## Calculated values of surface energy, density of states near the Fermi level and work function for films that contain nickel

Using GPAW, we computed the surface energy, density of states near the Fermi level and work function of 14 films that contain nickel at the PBEsol level. The results are listed in the table.

| crystal | crystal structure | film | surface energy (J/m²) | DOS within 0.2 eV of the Fermi level (states/eV per atom) | work function (eV) |
|---|---|---|---|---|---|
| CaNi2P2(100) | I4/mmm | 3.9 Å | 1.3 | 0.3 | 3.74 |
| In2Ni3Bi2(001) | C2/m | 5.1 Å | 0.5 | 0.8 | 4.23 |
| YNiSi3(100) | Cmmm | 3.9 Å | 1.7 | 0.6 | 4.41 |
| SrNi2Ge2(101) | I4/mmm | 11.5 Å | 1.2 | 0.7 | 4.41 |
| Al2CoNi(001) | P2_1 | 9.1 Å | 2.7 | 0.6 | 4.48 |
| NiW(110) | P4/mmm | 9.4 Å | 3.1 | 0.9 | 4.49 |
| AlNi(10-10) | R-3m | 3.9 Å | 1.8 | 0.7 | 4.53 |
| NiRu2(11-20) | P-3m1 | 6.6 Å | 2.9 | 1.4 | 4.57 |
| In2Ni3Au(100) | I4mm | 3.9 Å | 1.3 | 1.0 | 4.59 |
| Ni2SiGe(100) | P2_1 | 13.7 Å | 0.8 | 0.4 | 4.65 |
| NiPd(11-20) | R-3m | 9.3 Å | 2.1 | 1.6 | 4.71 |
| NiMoP2(11-20) | P6_3/mmc | 5.0 Å | 2.1 | 0.4 | 4.88 |
| AlNi2Cu(110) | Pmm2 | 6.2 Å | 1.7 | 0.8 | 4.90 |
| BeNi(110) | CsCl type | 11.0 Å | 2.6 | 0.4 | 5.28 |

Among the crystals considered, NiPd(11-20) has the highest density of states near the Fermi level (1.6 states/eV per atom), whereas CaNi2P2(100) has the lowest density of states near the Fermi level (0.3 states/eV per atom). Within this set, the surface energy and the density of states near the Fermi level show no clear relation to each other.